Computed shear modulus, formation energy and density of states near the Fermi level for crystals that contain titanium

For 7 crystals that contain titanium, the shear modulus, formation energy and density of states near the Fermi level were calculated with r2SCAN using GPAW, and the results are given in the table. The column of mean atomic masses is given by the formula of each crystal rather than by the calculations.

| crystal | structure | shear modulus (GPa) | mean atomic mass (u) | formation energy (eV/atom) | DOS within 0.2 eV of the Fermi level (states/eV per atom) |
|---|---|---|---|---|---|
| BaTiSe3 | cubic perovskite | 30.37 | 84.4 | -1.6609 | 0.30 |
| TiRu | CsCl type | 117.68 | 74.5 | -0.8411 | 0.24 |
| TiC | rock salt | 194.89 | 29.9 | -1.0250 | 0.13 |
| HfTiBr6 | Fm-3m | 20.13 | 88.2 | -1.4700 | 0.65 |
| TiNi3 | Cu3Au type | 109.88 | 56.0 | -0.4507 | 0.35 |
| HfTiCl6 | Fm-3m | 29.01 | 54.9 | -1.8710 | 0.62 |
| BaTiS3 | cubic perovskite | 43.59 | 56.3 | -1.9102 | 0.17 |

The highest shear modulus in the table is found for TiC (194.89 GPa), and the lowest shear modulus for HfTiBr6 (20.13 GPa). An inverse relation between shear modulus and density of states near the Fermi level is seen: the crystals with a higher shear modulus mostly show a lower density of states near the Fermi level. An exception to this tendency is provided by TiRu and BaTiS3: TiRu has the higher shear modulus of the two (117.68 GPa against 43.59 GPa), yet its density of states near the Fermi level (0.24 states/eV per atom) is higher than that of BaTiS3 (0.17 states/eV per atom).